## Oxygen interstitials and their calculated maximum shift of a host atom and gap between filled and empty levels

The following table gives calculated values of maximum shift of a host atom and gap between filled and empty levels for 8 oxygen interstitials. The calculations were carried out in CP2K at the LDA level.

| crystal | crystal structure | defect | max. shift of a host atom (Å) | gap between filled and empty levels (eV) |
|---|---|---|---|---|
| Si | R-3m | O interstitial, −2% biaxial strain in the (111) plane, cell of 33 atoms | 0.41 | 0.48 |
| Al4AsP3 | I-42m | O interstitial, −0.5% biaxial strain in the (001) plane, cell of 41 atoms | 0.43 | 1.54 |
| GaP | zinc blende | O interstitial, cell of 33 atoms | 0.47 | 1.26 |
| MgIn2S4 | spinel | O interstitial, cell of 29 atoms | 0.47 | 1.17 |
| Ag2O | P4_2/nnm | O interstitial, +1.5% biaxial strain in the (001) plane, cell of 25 atoms | 0.49 | 0.00 |
| Si3Ge3N8 | C2 | O interstitial, cell of 29 atoms | 0.52 | 2.90 |
| K3I2Cl | C2/m | O interstitial, +2.4% biaxial strain in the (11-20) plane, cell of 25 atoms | 0.74 | 1.96 |
| ZrSe2 | CdI2 type | O interstitial, cell of 28 atoms | 0.95 | 0.30 |

Comparing the maximum shift of a host atom with the gap between filled and empty levels, we find no consistent pattern in these data.